Computed distance to the site's neighbours and maximum gap near the Fermi level of point defects in crystals that contain aluminium

This log entry collects the distance to the site's neighbours and maximum gap near the Fermi level of 7 point defects in crystals that contain aluminium, calculated at the PBE level in VASP 6.6.1.

| crystal | crystal structure | defect | mean distance to neighbours (Å) | max. gap near the Fermi level (eV) |
|---|---|---|---|---|
| AlGa2As3 | Pm | Te-doped, cell of 24 atoms | 2.7229 | 0.5 |
| AlAs | wurtzite | Sn-doped, cell of 36 atoms | 2.6305 | 1.1 |
| Al2AsP | Pm | 16.7% S | 2.4714 | 1.1 |
| Mg2NbAlO6 | R3 | 25% Au | 2.3432 | 2.0 |
| Al4GaInN6 | Cm | 5.56% S | 2.3263 | 1.9 |
| AlFe2BiO6 | R3 | Ti-doped, cell of 40 atoms | 1.9987 | 0.5 |
| AlGaAg2O4 | P-3m1 | Si-doped, cell of 32 atoms | 1.8603 | 0.7 |

No clear relation between distance to the site's neighbours and maximum gap near the Fermi level shows up in this table. Of all entries, Te-doped AlGa2As3 comes out with the largest distance to the site's neighbours (2.7229 Å) and Si-doped AlGaAg2O4 with the smallest distance to the site's neighbours (1.8603 Å). Averaged over the 3 crystals that contain arsenic, the distance to the site's neighbours is 2.6083 Å. The remaining crystals average 2.1321 Å.